We use VASP with PBE to calculate the volumes per atom of 11 crystals of space group P1 that contain germanium. The table shows the results. Unlike the other columns, the mean atomic mass is not a calculated result but follows from the formula.

```json
[
  {"crystal": "Pt9Ge8", "mean atomic mass (u)": 137.46, "volume per atom (Å³)": 17.91},
  {"crystal": "GeSb2Te4", "mean atomic mass (u)": 118.08, "volume per atom (Å³)": 36.65},
  {"crystal": "GeSnTe3", "mean atomic mass (u)": 114.83, "volume per atom (Å³)": 30.58},
  {"crystal": "Tm2GeF2", "mean atomic mass (u)": 89.70, "volume per atom (Å³)": 18.35},
  {"crystal": "TiGeSe4", "mean atomic mass (u)": 72.73, "volume per atom (Å³)": 25.51},
  {"crystal": "Ge", "mean atomic mass (u)": 72.63, "volume per atom (Å³)": 20.25},
  {"crystal": "Ge9Sn5C6", "mean atomic mass (u)": 65.96, "volume per atom (Å³)": 18.63},
  {"crystal": "Si5Ge7", "mean atomic mass (u)": 54.07, "volume per atom (Å³)": 22.22},
  {"crystal": "Mg3Ga2GeSn2P8", "mean atomic mass (u)": 48.14, "volume per atom (Å³)": 23.82},
  {"crystal": "Li4TmGe", "mean atomic mass (u)": 44.89, "volume per atom (Å³)": 19.68},
  {"crystal": "GeCl3", "mean atomic mass (u)": 44.75, "volume per atom (Å³)": 37.96}
]
```

GeCl3 has the largest volume per atom in the table (37.96 Å³), and Pt9Ge8 has the smallest volume per atom (17.91 Å³). The mean atomic mass does not follow the volume per atom in any clear way here.